Crystals of space group R3 that contain sulfur: band gaps

We calculate the band gaps of 12 crystals of space group R3 that contain sulfur with PBE, running GPAW 26.7.0, and collect the results in this table. The mean atomic mass does not come from the calculations. It follows directly from the formula.

\begin{tabular}{lrr}
\hline
crystal & band gap (eV) & mean atomic mass (u) \\
\hline
Y3Au3Se4S2 & 0.00 & 103.14 \\
Pd4Se7S & 0.00 & 84.21 \\
HfAg2WS6 & 0.25 & 77.04 \\
Pd4Se5S3 & 0.00 & 76.39 \\
Ag2WSnS6 & 0.00 & 71.06 \\
ZrAg2WS6 & 0.30 & 68.32 \\
TiAg2WS6 & 0.34 & 63.98 \\
Zn2CdS3 & 1.56 & 56.56 \\
MnSnS3 & 0.00 & 53.97 \\
ScAlGa2S6 & 1.38 & 40.37 \\
Li2NbVS6 & 0.54 & 35.01 \\
Al3GaS6 & 1.87 & 34.30 \\
\hline
\end{tabular}

The mean atomic mass and the band gap tend to move in opposite directions: a higher mean atomic mass usually comes with a smaller band gap. HfAg2WS6 breaks the pattern relative to MnSnS3. Its mean atomic mass is higher (77.04 u against 53.97 u), while its band gap is larger (0.25 eV against 0.00 eV). The tendency likewise fails for Zn2CdS3 and Li2NbVS6. With 56.56 u, the mean atomic mass of Zn2CdS3 is higher than the 35.01 u of Li2NbVS6, while the band gap of Zn2CdS3 is larger, at 1.56 eV against 0.54 eV. Averaged over the 3 crystals that contain selenium, the band gap comes to 0.00 eV. The other crystals give a mean of 0.69 eV. The band gap declines at each step of the series TiAg2WS6 0.34 eV, ZrAg2WS6 0.30 eV, HfAg2WS6 0.25 eV, in which one element descends its group.

Band gaps calculated with PBE usually come out smaller than measured ones.